10 point defects in crystals that contain selenium, maximum atomic spin moment and gap between filled and empty levels. All values calculated with HSEsol in VASP 6.6.1. All crystal structures come from a prior relaxation with PBE.

| crystal | crystal structure | defect | max. spin moment of an atom (μB) | gap between filled and empty levels (eV) |
|---|---|---|---|---|
| In2TeSe | – | 25% P, sheet | 0.2 | 0.62 |
| Ge2SeS | – | 12.5% P, sheet | 0.1 | 0.00 |
| Li4PbSe2I2 | P4/mmm | Pb-on-I antisite (4-fold site), cell of 36 atoms | 0.2 | 0.00 |
| Sb2TeSe2 | – | Cl-doped, sheet, cell of 35 atoms | 0.0 | 0.00 |
| LiInSe2 | Pna2_1 | Li-on-In antisite, cell of 32 atoms | 0.2 | 0.17 |
| RbLuSe2 | R-3m | Ba-doped, cell of 28 atoms | 0.1 | 0.00 |
| GaSe | – | Ga-on-Se antisite, sheet, cell of 36 atoms | 0.2 | 0.21 |
| Cs5AgSe3 | P-62m | Cs vacancy (3-fold site), cell of 26 atoms | 0.1 | 0.16 |
| SnSeS | C2 | As-doped, cell of 24 atoms | 0.3 | 0.44 |
| Mg2SeS | P3m1 | P-doped, cell of 36 atoms | 0.3 | 0.94 |

In most cases, the larger the maximum atomic spin moment, the larger the gap between filled and empty levels. One exception: the Pb-on-I antisite in Li4PbSe2I2, with maximum atomic spin moment 0.2 μB, has a gap between filled and empty levels of 0.00 eV, while the Cs vacancy in Cs5AgSe3, with maximum atomic spin moment 0.1 μB, has 0.16 eV. So the Pb-on-I antisite in Li4PbSe2I2 has the larger maximum atomic spin moment but its gap between filled and empty levels is smaller. The 3 crystals that contain sulfur have a mean gap between filled and empty levels of 0.46 eV, the others one of 0.17 eV.